Calculated formation energy and volume per atom for crystals that contain mercury

For 13 crystals that contain mercury I calculated the formation energy and volume per atom with PBE, using VASP 6.6.1. The results are in the table. Unlike the other columns, the mean atomic mass came from the formula alone. With PBE, volumes tend to come out a little larger than measured, which makes the densities slightly low.

| crystal | formation energy (eV/atom) | mean atomic mass (u) | volume per atom (Å³) |
|---|---|---|---|
| Hg6AsP (P-6m2) | 0.288 | 163.7 | 25.28 |
| Fe2Hg5Rh2 (Fmmm) | 0.215 | 146.7 | 20.08 |
| Pr2In12Fe7Hg4 (Cmmm) | 0.130 | 114.1 | 21.94 |
| MgHg2 (I4/mmm) | −0.132 | 141.8 | 22.81 |
| Dy11V4Hg9 (Cmmm) | −0.175 | 158.2 | 24.66 |
| HgSn3S4 (R-3m) | −0.289 | 85.6 | 24.14 |
| Zn2Cd3Hg3Se8 (Cmm2) | −0.474 | 106.3 | 28.50 |
| CaHgPbSe3 (P-6) | −0.501 | 114.1 | 36.65 |
| Zn2Cd2HgSe5 (Cm) | −0.559 | 95.1 | 27.34 |
| Zn5HgTeS5 (P3m1) | −0.593 | 67.9 | 22.53 |
| Ti2HgN2 (P4mm) | −0.840 | 64.9 | 17.24 |
| Mg3HgSe2S2 (Pmm2) | −1.029 | 61.9 | 25.81 |
| Zn3HgO4 (P3m1) | −1.082 | 57.6 | 13.67 |

In terms of formation energy, Hg6AsP was at the top with 0.288 eV/atom and Zn3HgO4 at the bottom with −1.082 eV/atom. There was a general tendency for a higher mean atomic mass to go with a higher formation energy. This did not hold for Dy11V4Hg9 compared with Pr2In12Fe7Hg4. With a higher mean atomic mass of 158.2 u against 114.1 u, Dy11V4Hg9 still had a lower formation energy, −0.175 eV/atom against 0.130 eV/atom. For the 4 crystals that contain zinc, the formation energy averaged −0.677 eV/atom, compared with −0.259 eV/atom for the remaining ones.